### Crystals that contain phosphorus: calculated refractive index at 193 nm, refractive index at 589 nm and extinction coefficient at 193 nm

Below are 6 crystals that contain phosphorus. Their refractive index at 193 nm, refractive index at 589 nm and extinction coefficient at 193 nm come from LDA calculations carried out in Elk 10.4.9. Before these calculations, the crystal structures had been relaxed with r2SCAN. The mean atomic mass needs no calculation beyond the formula itself.

```
crystal,structure,refractive index at 193 nm,refractive index at 589 nm,mean atomic mass (u),extinction coefficient at 193 nm
Ba3P2S8,P-3m1,2.168,2.69,56.19,1.542
Ba3AsPS8,P3m1,2.086,2.74,59.57,1.869
CdPbP2,P-4m2,1.059,3.27,95.39,2.271
CdSnP2,P-4m2,1.096,3.49,73.27,2.459
CaMg2PN,P4/mmm,1.474,3.66,26.73,1.874
Al7InP8,P-3m1,0.949,5.02,34.47,2.973
```

The refractive index at 589 nm ranges from 2.69 for Ba3P2S8 to 5.02 for Al7InP8. The refractive index at 589 nm and the extinction coefficient at 193 nm tend to rise together: a higher refractive index at 589 nm usually means a higher extinction coefficient at 193 nm. The tendency does not hold for CaMg2PN and CdPbP2. Although CaMg2PN has the higher refractive index at 589 nm, 3.66 compared with 3.27, its extinction coefficient at 193 nm of 1.874 is lower than the 2.271 of CdPbP2.